The following table gives effective hole masses for 11 crystals of space group R3m. The values were obtained with WC, as implemented in SIESTA. All calculations start from structures relaxed with PBE. Mean atomic masses are obtained from the chemical formula, not from the calculations.

| crystal | hole mass (mₑ) | mean atomic mass (u) |
|---|---|---|
| YSc2In2N5 | 0.418 | 48 |
| Al2In3As2P3 | 0.152 | 64 |
| KLiNb2O6 | 2.130 | 33 |
| TiSi4C5 | 0.788 | 22 |
| SiGe | 0.152 | 50 |
| Si4PbC5 | 0.618 | 38 |
| Si4GeC5 | 0.587 | 25 |
| BaPbSeS | 0.406 | 114 |
| Zn5Te3Se2 | 0.197 | 87 |
| AlInCdO4 | 2.890 | 45 |
| SiC | 0.619 | 20 |

Crystals with a larger effective hole mass mostly have a lower mean atomic mass. The tendency fails for AlInCdO4 and Si4GeC5. Although AlInCdO4 has the larger effective hole mass, 2.890 mₑ against 0.587 mₑ, its mean atomic mass of 45 u is higher than the 25 u of Si4GeC5.